# Sheets that contain selenium and their calculated minimum direct gap, ionisation energy and electron affinity

The minimum direct gap, ionisation energy and electron affinity of 8 sheets that contain selenium, calculated at the HSE06@PBE level with GPAW 26.7.0, are listed in the table. All calculations were carried out on structures previously relaxed with PBE+D3(BJ).

| crystal | form | minimum direct gap (eV) | ionisation energy (eV) | electron affinity (eV) |
|---|---|---|---|---|
| ZrSeS | turned 180°, S over S | 2.281 | 6.2 | 4.787 |
| Re3Se4Cl | 2 layers | 2.024 | 6.7 | 4.904 |
| InSe | turned 180°, Se over In | 1.717 | 6.0 | 4.374 |
| GeSn2Se6 | single layer | 1.455 | 6.3 | 5.210 |
| Sb2Se3 | 3 layers | 1.337 | 5.3 | 4.027 |
| Bi4Se3S3 | 2 layers | 0.972 | 6.0 | 4.999 |
| Bi2Se3 | 2 layers | 0.878 | 5.8 | 4.921 |
| Bi2Te2Se | 3 layers | 0.606 | 5.1 | 4.521 |

A higher ionisation energy is generally accompanied by a larger minimum direct gap, although the trend is not strict. This tendency is not followed by Re3Se4Cl and ZrSeS. Although the ionisation energy of Re3Se4Cl is higher (6.7 eV against 6.2 eV), its minimum direct gap of 2.024 eV is smaller than the 2.281 eV of ZrSeS.

The upper end of the ionisation energy range is occupied by Re3Se4Cl (6.7 eV) and the lower end by Bi2Te2Se (5.1 eV). When the crystals are divided according to whether they contain bismuth, mean ionisation energies of 5.6 eV (for the 3 that do) and 6.1 eV (for the others) are obtained.